# Results for point defects in crystals that contain sulfur: defect formation energy and outward shift of the neighbours

Each of the 8 point defects in crystals that contain sulfur in the table was calculated with r2SCAN+D3(BJ) in VASP, and the rows give the resulting defect formation energy and outward shift of the neighbours.

| crystal | crystal structure | defect | defect formation energy (eV) | mean outward shift of neighbours (Å) |
|---|---|---|---|---|
| Nb2PdS3O3 | Cm | O vacancy (site 2 of 3), cell of 26 atoms | 3.11 | -0.031 |
| TiTa2MoS8 | Pmm2 | Mo-on-Ta antisite (site 2 of 2), cell of 24 atoms | 0.64 | -0.026 |
| NbMoSe2S2 | P3m1 | Se vacancy (next to 3 Mo), cell of 23 atoms | 3.36 | -0.024 |
| TiMoS4 | P-6m2 | Mo-on-Ti antisite, cell of 24 atoms | 1.82 | -0.016 |
| W2SeS3 | P-3m1 | W vacancy (next to 3 S and 3 Se), cell of 35 atoms | 5.51 | -0.008 |
| Zr2HfS6 | P-3m1 | Zr-on-Hf antisite, cell of 36 atoms | 0.08 | 0.022 |
| TiMoSeS3 | P3m1 | Se-on-S antisite (site 2 of 3), cell of 24 atoms | 0.38 | 0.029 |
| NbW3SeS7 | P3m1 | S-on-W antisite (site 3 of 3), cell of 36 atoms | 5.70 | 0.066 |

The outward shift of the neighbours and the defect formation energy show no clear relation in this table. If only the 3 crystals that contain titanium are taken, the mean defect formation energy is 0.95 eV. For the crystals that remain it is 3.55 eV. Each defect is taken as neutral, and any atom added or removed is exchanged with the pure element.